For 13 crystals that contain sulfur, we calculated the formation energy and band gap with PBE+D3(BJ), running Quantum ESPRESSO 7.5. Here is what came out. The mean atomic mass is given by the formula of each crystal and is not an output of the calculations.

```
crystal             formation energy (eV/atom)  band gap (eV)  mean atomic mass (u)
GaS (R3m)                               -0.734           1.52                    51
Al3Ga2InSe4S2 (Cm)                      -0.656           1.26                    60
Al2SeS (P-3m1)                          -0.780           1.22                    41
Al4TeSe2S (P3)                          -0.617           1.14                    53
As4Se3S3 (Cm)                           -0.161           0.76                    63
In2SeS (P2_1/m)                         -0.534           0.69                    85
Bi4Sb4TeSe6S5 (Pm)                      -0.330           0.35                   104
Bi2SeS2 (P2/m)                          -0.461           0.32                   112
GeSnSe2S2 (Pm)                          -0.317           0.26                    69
In4Te2SeS (Cm)                          -0.376           0.18                   103
GeSeS (P3m1)                            -0.236           0.00                    61
CdGeS3 (R3m)                            -0.289           0.00                    56
Li2Ag4S3 (P-3m1)                        -0.334           0.00                    60
```

On the whole, the formation energy goes down as the band gap goes up, although some crystals may not fit the trend. As4Se3S3 and In4Te2SeS go against this. The band gap of As4Se3S3 is larger (0.76 eV versus 0.18 eV), but its formation energy, -0.161 eV/atom, is higher than the -0.376 eV/atom of In4Te2SeS. The 3 crystals that contain aluminium have a mean formation energy of -0.684 eV/atom, compared with -0.377 eV/atom for the rest. As4Se3S3 comes out on top for formation energy with -0.161 eV/atom, while Al2SeS sits at the bottom with -0.780 eV/atom.

Band gaps calculated with PBE+D3(BJ) are usually smaller than measured ones.